For 11 sheets that contain selenium, mean nearest-neighbour distance, minimum direct gap and energy above the bulk as calculated with LDA using VASP.

| crystal | form | mean nearest-neighbour distance (Å) | minimum direct gap (eV) | energy above the bulk (J/m²) |
|---|---|---|---|---|
| GeSb2Te3Se | single layer | 2.881 | 0.45 | 0.393 |
| Sb2TeSeS | 3 layers | 2.807 | 0.19 | 0.286 |
| In2TeSe | 2 layers | 2.710 | 0.83 | 0.167 |
| SnSe2 | 3 layers | 2.702 | 0.85 | 0.207 |
| ZrSe2 | single layer | 2.659 | 0.99 | 0.247 |
| WTeSe | single layer | 2.582 | 1.53 | 0.228 |
| GaInSe2 | 3 layers | 2.532 | 0.91 | 0.148 |
| WSe2 | 3 layers | 2.515 | 1.65 | 0.209 |
| WSeS | single layer | 2.432 | 1.89 | 0.221 |
| GaSe | 4 layers | 2.423 | 1.21 | 0.149 |
| PtSeS | single layer | 2.416 | 1.60 | 0.388 |

Minimum direct gap ranges from 0.19 eV for Sb2TeSeS to 1.89 eV for WSeS. Minimum direct gap tends to fall as mean nearest-neighbour distance rises in this table. An exception is WSe2: its mean nearest-neighbour distance is larger than that of GaSe (2.515 Å against 2.423 Å), yet its minimum direct gap is larger (1.65 eV against 1.21 eV). The 3 crystals that contain tungsten have a mean minimum direct gap of 1.69 eV, the others 0.88 eV.